## Crystals of space group R-3m that contain bromine: band gaps

For 17 crystals of space group R-3m that contain bromine, the band gaps shown below come from calculations with HSE06@PBE, run in GPAW. These values rest on structures that had already been relaxed with a different method, PBEsol. Mean atomic mass comes straight from the formula rather than from the calculations.

| crystal | mean atomic mass (u) | band gap (eV) |
|---|---|---|
| Cs4GeSnBr12 | 93.43 | 2.0 |
| Ca2PBr | 47.76 | 2.4 |
| NaAgBr2 | 72.67 | 3.5 |
| Sr2BrN | 67.29 | 3.1 |
| In2BrCl | 86.25 | 1.5 |
| Sr2AsBr | 82.52 | 2.1 |
| Na4TlBrF4 | 45.22 | 1.6 |
| Cs3RbI2Br2 | 112.23 | 4.8 |
| Na2BrF | 36.22 | 4.2 |
| Ag2BrCl | 82.77 | 2.1 |
| Tl2BrCl | 131.03 | 2.6 |
| Sr2BBrN2 | 48.99 | 3.6 |
| Cs2Pb2Br3Cl3 | 102.63 | 2.2 |
| Ba2BrN | 92.14 | 2.0 |
| Cs4ZrHfBr12 | 97.79 | 4.3 |
| Na4TlBrCl4 | 51.80 | 4.3 |
| Ca2BrN | 43.52 | 3.7 |

Set side by side, the mean atomic masses and band gaps in the table do not follow each other in any obvious way. Looking at band gap alone, Cs3RbI2Br2 leads with 4.8 eV, and In2BrCl trails with 1.5 eV.